Progress table: band gaps of crystals with the half-Heusler structure

The table below lists the band gaps I have calculated so far for 10 crystals with the half-Heusler structure, using WC in PySCF 2.15.1. The starting point was a set of structures relaxed earlier with PBEsol. Unlike the other columns, the mean atomic mass needs no calculation beyond the formula.

\begin{tabular}{lrr}
\hline
crystal & mean atomic mass (u) & band gap (eV) \\
\hline
ErAgSn & 131.3 & 0.00 \\
TmNiBi & 145.5 & 0.00 \\
TmNiAs & 100.8 & 0.00 \\
ErHgSn & 162.2 & 0.00 \\
TmNiSb & 116.5 & 0.00 \\
ScNiBi & 104.2 & 0.20 \\
NbRuSb & 105.2 & 0.31 \\
ScPtSb & 120.6 & 0.73 \\
ZrPdSi & 75.2 & 0.86 \\
CsKSe & 83.7 & 1.96 \\
\hline
\end{tabular}

As far as I can see, the mean atomic mass tends to run against the band gap: where the band gap is larger, the mean atomic mass is usually lower. The trend fails for ScPtSb and TmNiAs. ScPtSb leads in band gap, 0.73 eV to 0.00 eV, and yet its mean atomic mass of 120.6 u is higher than the 100.8 u of TmNiAs. Among the crystals that contain nickel, 4 in all, the band gap averages 0.05 eV, against 0.64 eV for the others.